**Table of minimum direct gaps for crystals of four elements**

We calculate the minimum direct gaps of 11 crystals of four elements. We use PBE and run the calculations in FLEUR MaX-R8.1. The table below shows the results. The crystal structures come from an earlier relaxation with PBEsol. The column of mean atomic mass needs no calculation. The formula determines it.

| crystal | minimum direct gap (eV) | mean atomic mass (u) |
|---|---|---|
| ScAl2InN4 (R3m) | 2.47 | 34 |
| Al3InSbAs3 (Cm) | 0.92 | 68 |
| ScZn2Al3O8 (R-3m) | 3.69 | 27 |
| Li3Ag3BrCl5 (P3m1) | 1.56 | 50 |
| LuGa2BiO6 (P-3m1) | 2.34 | 62 |
| SrCaTi2O6 (Fm-3m) | 1.91 | 32 |
| BeCd2HgTe4 (Pmm2) | 0.66 | 118 |
| NaZnCuTe2 (P-4m2) | 0.51 | 81 |
| ScAl2GaO6 (R3) | 4.70 | 26 |
| MgFePbH6 (F-43m) | 0.72 | 33 |
| Li2TaNbO6 (R3) | 3.64 | 38 |

The minimum direct gap and the mean atomic mass tend to move in opposite directions. A larger minimum direct gap usually goes with a lower mean atomic mass. An exception is LuGa2BiO6 against MgFePbH6: LuGa2BiO6 has the larger minimum direct gap of the two (2.34 eV against 0.72 eV), yet its mean atomic mass of 62 u is higher than that of MgFePbH6 (33 u). The mean minimum direct gap is 3.26 eV for the 5 crystals that contain oxygen and 1.14 eV for all others.